## Crystals that contain titanium: computed density of states near the Fermi level, formation energy and volume per atom

Using SIESTA at the PBE level, we obtain the density of states near the Fermi level, formation energy and volume per atom of 14 crystals that contain titanium, listed in the table.

```
crystal	structure	DOS within 0.2 eV of the Fermi level (states/eV per atom)	formation energy (eV/atom)	volume per atom (Å³)
ScTi6V	P-6m2	1.14	0.0937	17.539
Ti3Al4	C2/m	0.76	-0.2676	16.404
Ti2PdPtGe4	Pm	0.49	-0.4154	17.181
Hf2TiNbSi4	Pmmm	0.54	-0.4410	16.568
TiMoC	I-4m2	0.61	-0.4485	13.047
TiRh3	Cu3Au type	0.93	-0.6342	14.279
Ti3TaSi3Ge	Pm	0.49	-0.6434	15.441
TiAlRu2	P4/mmm	0.64	-0.7567	14.193
ZrTiSi2	Pmc2_1	0.31	-0.8344	16.515
Ti2V2CN3	Pmm2	0.55	-1.3998	9.331
TiTa2N3	P-6m2	0.46	-1.4811	10.606
TiRuBi2O6	Pmm2	0.37	-1.4859	13.146
HfTiN2	Pmmn	0.37	-1.9142	10.840
ZrHfTi2N4	R3m	0.35	-1.9147	10.859
```

The table shows a tendency for the density of states near the Fermi level to increase with the formation energy. Ti2PdPtGe4 departs from this tendency. Its formation energy is higher than that of TiAlRu2 (-0.4154 eV/atom against -0.7567 eV/atom), but its density of states near the Fermi level is lower (0.49 states/eV per atom against 0.64 states/eV per atom).

Ti3TaSi3Ge and Ti2V2CN3 also depart from the tendency. Ti3TaSi3Ge has the higher formation energy of the two, at -0.6434 eV/atom against -1.3998 eV/atom, yet its density of states near the Fermi level of 0.49 states/eV per atom is lower than the 0.55 states/eV per atom of Ti2V2CN3. TiRh3 and Ti3TaSi3Ge have nearly the same formation energy (-0.6342 eV/atom and -0.6434 eV/atom), but clearly different values of the density of states near the Fermi level (0.93 states/eV per atom and 0.49 states/eV per atom). These results say nothing about whether all the crystals can be made. Some of them have never left the page.